This table collects r2SCAN results for the density, volume per atom and formation energy of 6 crystals of space group R3m. I performed the calculations with VASP. Unlike the other columns, the mean atomic mass requires no calculation and is derived from the formula alone.

```
crystal      density (g/cm³)  volume per atom (Å³)  formation energy (eV/atom)  mean atomic mass (u)
MgRuP2                   3.8                 20.48                     -0.1763                    47
In5As2P2N                5.4                 24.66                     -0.1928                    80
GeSnTeS                  5.4                 26.96                     -0.2017                    88
Ti4NiPt3Ge4              9.2                 16.91                     -0.9093                    94
YTaNi2Sn2                8.9                 19.43                     -0.5347                   104
La2CeIr9                16.2                 18.32                     -0.6212                   179
```

The density ranges from 3.8 g/cm³ for MgRuP2 to 16.2 g/cm³ for La2CeIr9. Crystals with a higher density tend to have a higher mean atomic mass as well.

Compare Ti4NiPt3Ge4 and YTaNi2Sn2. The density of Ti4NiPt3Ge4 is higher (9.2 g/cm³ against 8.9 g/cm³), but its mean atomic mass is lower (94 u against 104 u), contrary to the tendency. I find YTaNi2Sn2 less dense than Ti4NiPt3Ge4 despite its heavier atoms. The reason is the volume per atom, 19.43 Å³ for YTaNi2Sn2 against 16.91 Å³ for Ti4NiPt3Ge4, since density is the mean atomic mass divided by that volume. Calculations of this type leave open whether each crystal can be made. Several of them are known only on paper.